Crystals that contain silicon compared by minimum optical phonon frequency and electronic permittivity

The table lists minimum optical phonon frequency and electronic permittivity for 9 crystals that contain silicon. All values were calculated with PBEsol in VASP.

```json
[
  {"crystal": "ZrSiO4", "structure": "R-3m", "min. optical phonon at Γ (cm⁻¹)": -296.48, "electronic relative permittivity": 6.026},
  {"crystal": "SiO2", "structure": "P6_522", "min. optical phonon at Γ (cm⁻¹)": -54.06, "electronic relative permittivity": 2.006},
  {"crystal": "SiSe2", "structure": "I-42d", "min. optical phonon at Γ (cm⁻¹)": 65.05, "electronic relative permittivity": 6.838},
  {"crystal": "SrSi6N8", "structure": "Imm2", "min. optical phonon at Γ (cm⁻¹)": 76.70, "electronic relative permittivity": 4.673},
  {"crystal": "Li4SiO4", "structure": "Cmcm", "min. optical phonon at Γ (cm⁻¹)": 94.45, "electronic relative permittivity": 2.779},
  {"crystal": "Si3SnO8", "structure": "Pmmm", "min. optical phonon at Γ (cm⁻¹)": 133.60, "electronic relative permittivity": 3.757},
  {"crystal": "Si2GeN4", "structure": "P2_1/m", "min. optical phonon at Γ (cm⁻¹)": 135.11, "electronic relative permittivity": 4.547},
  {"crystal": "Si2GeN4", "structure": "R3m", "min. optical phonon at Γ (cm⁻¹)": 217.20, "electronic relative permittivity": 5.755},
  {"crystal": "Si3Ge3N8", "structure": "R-3m", "min. optical phonon at Γ (cm⁻¹)": 218.89, "electronic relative permittivity": 6.062}
]
```

Minimum optical phonon frequency and electronic permittivity do not follow each other in any clear way in this set. Compare the two ends. SiSe2 shows the highest electronic permittivity, 6.838. SiO2 shows the lowest electronic permittivity, 2.006.

In phonon tables, imaginary frequencies are usually listed as negative numbers. That convention is used here too. Any such value means this form of the structure is not stable.